# Calculated maximum shift of a host atom and defect formation energy of point defects in crystals that contain rhodium

For 13 point defects in crystals that contain rhodium, the table gives the maximum shift of a host atom and defect formation energy as calculated with r2SCAN. The calculations were run in the unnamed plane-wave code.

```
crystal	crystal structure	defect	max. shift of a host atom (Å)	defect formation energy (eV)
RhRu3	P-6m2	Ru-on-Rh antisite, cell of 36 atoms	0.015	-0.06
Al3Rh2Ru	P4/mmm	Rh-on-Ru antisite, cell of 24 atoms	0.020	-1.01
PtRh	R-3m	Rh-on-Pt antisite, cell of 32 atoms	0.022	-0.08
RhRu11	Amm2	H interstitial, cell of 37 atoms	0.036	0.31
Pt5Rh3	I4/mmm	Rh vacancy (next to 10 Pt and 2 Rh), cell of 31 atoms	0.056	0.78
YRh3C	Pm-3m	C vacancy, cell of 39 atoms	0.064	-0.24
Pd2Rh	CdI2 type	Pd vacancy, cell of 26 atoms	0.076	1.26
Al6CoRh2Ru3	Cmmm	Al vacancy (14-fold site), cell of 35 atoms	0.089	4.42
LaLuRh6B4	P6/mmm	B vacancy (site 2 of 2), cell of 35 atoms	0.135	0.71
ZnRh2O4	spinel	O vacancy, cell of 55 atoms	0.223	3.28
Rh	fcc	O interstitial, cell of 28 atoms	0.226	1.60
RhGe	P2_13	Ge vacancy, cell of 31 atoms	0.249	0.82
BaSrRh4Ge4	C2/m	Rh interstitial, cell of 31 atoms	0.513	1.01
```

The largest maximum shift of a host atom in the table belongs to the Rh interstitial in BaSrRh4Ge4 (0.513 Å), and the smallest to the Ru-on-Rh antisite in RhRu3 (0.015 Å). In this table, a larger maximum shift of a host atom mostly goes along with a higher defect formation energy. This does not hold for the Ge vacancy in RhGe and the Al vacancy in Al6CoRh2Ru3. Although the Ge vacancy in RhGe has the larger maximum shift of a host atom of the two (0.249 Å against 0.089 Å), its defect formation energy is lower, at 0.82 eV against 4.42 eV. The 4 crystals that contain ruthenium have a mean maximum shift of a host atom of 0.040 Å, against 0.174 Å for the rest.

The defect energies are given for neutral defects, with atoms exchanged with the pure elements.